Calculated volume per atom and density of crystals that contain zirconium

Values of volume per atom and density for 8 crystals that contain zirconium are given below. They were calculated with SevenNet 0.13.0 at the SevenNet-l3i5 level. The atomic mass column is taken from the formula. It was not calculated.

| crystal | structure | mean atomic mass (u) | volume per atom (Å³) | density (g/cm³) |
|---|---|---|---|---|
| ZrHf3S8 | P-4m2 | 73.60 | 20.814 | 5.9 |
| ZrSiO4 | I4_1/a | 30.55 | 10.157 | 5.0 |
| ZrHfTi2O8 | Pmm2 | 41.12 | 10.283 | 6.6 |
| ZrPdTe2S2 | P2/m | 86.16 | 25.091 | 5.7 |
| ZrHfO4 | P2_12_12_1 | 55.62 | 11.972 | 7.7 |
| ZrHfO4 | I4_1/a | 55.62 | 11.516 | 8.0 |
| ZrHfTi2O8 | Pmmm | 41.12 | 11.861 | 5.8 |
| ZrHf3N4 | Imm2 | 85.34 | 11.829 | 12.0 |

The largest volume per atom is found for ZrPdTe2S2, with 25.091 Å³. The smallest is found for ZrSiO4, with 10.157 Å³. The mean atomic mass and the volume per atom tend to increase together in this table. The tendency does not hold for ZrHfO4 (I4_1/a) and ZrHfTi2O8 (Pmmm). Here ZrHfO4 (I4_1/a) has the higher mean atomic mass, 55.62 u against 41.12 u, but a smaller volume per atom, 11.516 Å³ against 11.861 Å³. Another case is ZrHf3N4 compared with ZrHfO4 (P2_12_12_1). ZrHf3N4 has the higher mean atomic mass of the two, 85.34 u, while ZrHfO4 (P2_12_12_1) has 55.62 u. However, the volume per atom of ZrHf3N4 is 11.829 Å³, which is smaller than the value for ZrHfO4 (P2_12_12_1), 11.972 Å³. Splitting the table, the 5 crystals that contain oxygen average 11.158 Å³ in volume per atom. The others average 19.245 Å³.

The calculations say nothing about whether each crystal can be made. Some of them exist only on paper.